### Calculated ionisation energy, band gap and electron affinity of films that contain boron

This table lists 12 films that contain boron together with their ionisation energy, band gap and electron affinity, each computed with HSE06@PBE as implemented in GPAW. Prior to these calculations, all structures were relaxed using PBEsol.

| crystal | crystal structure | film | ionisation energy (eV) | band gap (eV) | electron affinity (eV) |
|---|---|---|---|---|---|
| GaBSO2(010) | Ima2 | 18.0 Å | 7.0 | 2.245 | 4.7 |
| Al2In2BAs5(010) | Cm | 6.0 Å | 5.4 | 0.818 | 4.6 |
| Al2B3P5(010) | Cm | 6.8 Å | 5.9 | 1.490 | 4.4 |
| BAs(110) | zinc blende | 21.9 Å | 5.4 | 1.009 | 4.4 |
| B3AsP2(110) | – | 10 Å, As at the surface | 5.6 | 1.280 | 4.3 |
| BP(10-10) | wurtzite | 13.8 Å | 5.3 | 1.209 | 4.1 |
| Al2BAs3(11-20) | P3m1 | 7.6 Å | 5.5 | 1.468 | 4.1 |
| AlBBiAs(11-20) | R3m | 7.9 Å | 4.9 | 1.002 | 3.9 |
| GaBN2(11-20) | R3m | 8.6 Å | 6.1 | 3.373 | 2.7 |
| AlBN2(010) | Cm | 8.2 Å | 5.6 | 3.235 | 2.4 |
| BN(11-20) | wurtzite | 8.9 Å | 7.5 | 5.298 | 2.2 |
| Ca3BN3(110) | P4/mmm | 12.5 Å | 3.4 | 1.678 | 1.7 |

On the whole, the data show a positive tendency, with a higher ionisation energy mostly found alongside a larger band gap. Comparing Ca3BN3(110) with Al2In2BAs5(010) illustrates a departure from the trend. With a band gap of 1.678 eV against 0.818 eV, Ca3BN3(110) might be expected to follow the pattern, yet its ionisation energy of 3.4 eV is lower than the 5.4 eV found for Al2In2BAs5(010). Among the 4 crystals that contain nitrogen, the mean band gap is 3.396 eV. The remaining crystals have a mean of 1.315 eV.